Calculated band gap and density for crystals that contain silicon

For 10 crystals that contain silicon, the band gap and density were calculated with PBEsol, using VASP, and are listed in the table.

```json
[
  {"crystal": "ZrPt2Si2 (I4/mmm)", "band gap (eV)": 0.0, "density (g/cm³)": 11.3},
  {"crystal": "V2NiPt5Si8 (Pm)", "band gap (eV)": 0.0, "density (g/cm³)": 9.9},
  {"crystal": "Fe4Co2SiGe (Pmn2_1)", "band gap (eV)": 0.0, "density (g/cm³)": 8.4},
  {"crystal": "HfSiO4 (Pmmm)", "band gap (eV)": 1.9, "density (g/cm³)": 7.2},
  {"crystal": "Ag2SiO3 (Cmcm)", "band gap (eV)": 1.0, "density (g/cm³)": 5.7},
  {"crystal": "CdCu2SiSe4 (I-4)", "band gap (eV)": 0.4, "density (g/cm³)": 5.5},
  {"crystal": "Si2Ge5C (P3m1)", "band gap (eV)": 0.0, "density (g/cm³)": 4.7},
  {"crystal": "Mg2SiGeO6 (R3)", "band gap (eV)": 4.7, "density (g/cm³)": 4.4},
  {"crystal": "WSi2O6 (C222)", "band gap (eV)": 0.3, "density (g/cm³)": 4.1},
  {"crystal": "Si5C7 (Pm)", "band gap (eV)": 0.0, "density (g/cm³)": 3.3}
]
```

The 4 crystals that contain oxygen have a mean band gap of 2.0 eV, while the others have a mean of 0.1 eV. Knowing the band gap of a crystal here says little about its density.

PBEsol usually gives band gaps that are smaller than those measured.